Using revPBE in the unnamed code, we obtained the Young's modulus, mean nearest-neighbour distance, bulk modulus and longitudinal speed of sound of 11 crystals of two elements. The table shows them.

```
crystal             Young's modulus (GPa)  mean nearest-neighbour distance (Å)  bulk modulus (GPa)  longitudinal speed of sound (km/s)
TiN (rock salt)                       446                                2.133                 267                                 9.8
ZrN (rock salt)                       361                                2.306                 242                                 7.8
CrN (rock salt)                       286                                2.092                 202                                 7.7
NbN (rock salt)                       318                                2.218                 299                                 7.5
InN (rock salt)                       226                                2.366                 150                                 5.8
TaN (rock salt)                       281                                2.216                 321                                 5.6
TaIr3 (Cu3Au type)                    506                                2.782                 315                                 5.3
ZrIr3 (Cu3Au type)                    374                                2.821                 261                                 5.1
FeIr3 (Cu3Au type)                    393                                2.716                 274                                 5.1
HfIr3 (Cu3Au type)                    381                                2.815                 268                                 4.9
ScIr3 (Cu3Au type)                    287                                2.799                 235                                 4.8
```

A trend links the two properties. When the longitudinal speed of sound is higher, the mean nearest-neighbour distance is usually smaller. Compare ZrN with TaN. The longitudinal speed of sound of ZrN is higher, at 7.8 km/s against 5.6 km/s. But its mean nearest-neighbour distance is larger, at 2.306 Å against 2.216 Å.

ZrIr3 and ScIr3 form another counterexample. The longitudinal speed of sound of ZrIr3 is higher (5.1 km/s against 4.8 km/s), while its mean nearest-neighbour distance is larger (2.821 Å against 2.799 Å). For longitudinal speed of sound, TiN stands at the top with 9.8 km/s. ScIr3 stands at the bottom with 4.8 km/s.